Young's modulus, formation energy and minimum optical phonon frequency for a set of crystals of space group Amm2 that contain palladium

With MACE-MPA-0 in MACE, the Young's modulus, formation energy and minimum optical phonon frequency were calculated for 7 crystals of space group Amm2 that contain palladium. The table collects the results. The column for mean atomic mass comes straight from the formula of each crystal, not from the calculations.

| crystal | Young's modulus (GPa) | formation energy (eV/atom) | min. optical phonon at Γ (cm⁻¹) | mean atomic mass (u) |
|---|---|---|---|---|
| Fe3Pd2Re3 | 201 | 0.1225 | 81.16 | 117.4 |
| Pd5PtSi3 | 139 | −0.6974 | 42.83 | 90.2 |
| Ti3Pd2PtGe3 | 161 | −0.7114 | 68.55 | 85.5 |
| PdWMoSi3 | 203 | −0.1894 | 70.36 | 78.4 |
| Fe2CoPd | 146 | 0.0221 | 97.53 | 69.3 |
| MnFeNi5Pd | 238 | −0.0960 | 131.87 | 63.8 |
| Co3Pd2MoSi3 | 213 | −0.4526 | 101.41 | 63.3 |

At the top end of the minimum optical phonon frequency range stands MnFeNi5Pd with 131.87 cm⁻¹. The bottom end is Pd5PtSi3 with 42.83 cm⁻¹. Sorting by minimum optical phonon frequency brings out a trend: the Young's modulus is mostly higher where the minimum optical phonon frequency is higher, even if not in every case. Not every pair follows this. Fe2CoPd has a higher minimum optical phonon frequency than PdWMoSi3, 97.53 cm⁻¹ against 70.36 cm⁻¹, yet its Young's modulus is lower: 146 GPa against 203 GPa. Averaged over the 3 crystals that contain iron, the minimum optical phonon frequency is 103.52 cm⁻¹, against 70.79 cm⁻¹ for the rest.